The values in this table are calculated change in volume per atom, distance to the site's neighbours and density of states near the Fermi level for 15 point defects in crystals that contain copper, obtained with PBEsol as implemented in the unnamed plane-wave code.

| crystal | crystal structure | defect | change in volume (%) | mean distance to neighbours (Å) | DOS within 0.4 eV of the Fermi level (states/eV per atom) |
|---|---|---|---|---|---|
| CuAsS | Pnma | Fe-doped, cell of 24 atoms | -0.510 | 2.227 | 0.19 |
| Cu5AgSn2 | Amm2 | 5% Au | 1.548 | 2.807 | 0.26 |
| Al3Cu2 | P-3m1 | Ni-doped, cell of 30 atoms | -0.630 | 2.567 | 0.26 |
| CuAg4PdSn2 | Pm | Zn-doped, cell of 32 atoms | 0.584 | 2.906 | 0.29 |
| CuAu | P4/mmm | Mn-doped, cell of 32 atoms | 0.583 | 2.744 | 0.31 |
| BaCu4As2 | R-3m | Si-doped, cell of 28 atoms | -0.183 | 2.468 | 0.31 |
| CuAuSn2 | P3m1 | Ag-doped, cell of 36 atoms | 1.220 | 2.775 | 0.33 |
| Al5NiCu | R3m | Zn-doped, cell of 28 atoms | -0.414 | 2.803 | 0.38 |
| CuAg2Pd3Sn2 | Pmm2 | 12.5% As | -0.605 | 2.811 | 0.39 |
| Cu | fcc | V-doped, cell of 27 atoms | 1.199 | 2.541 | 0.42 |
| SrCu5 | P6/mmm | 16.7% Zr | -2.327 | 3.055 | 0.47 |
| Al2Cu3Pt5 | C2/m | 6.67% Zn | -0.265 | 2.670 | 0.48 |
| Na2TiCuS4 | P-6m2 | 6.25% Cl | 0.438 | 2.357 | 0.49 |
| Ni3Cu3Sn2 | Pmm2 | Ag-doped, cell of 32 atoms | 1.454 | 2.717 | 0.53 |
| TaNbCo3Cu3 | P-6m2 | 16.7% Mn | -0.716 | 2.562 | 0.69 |

Within this table, the change in volume per atom does not follow the density of states near the Fermi level in any clear way. Of the crystals, 5 contain tin. Their mean change in volume per atom is 0.840 %, compared with -0.282 % for the remainder.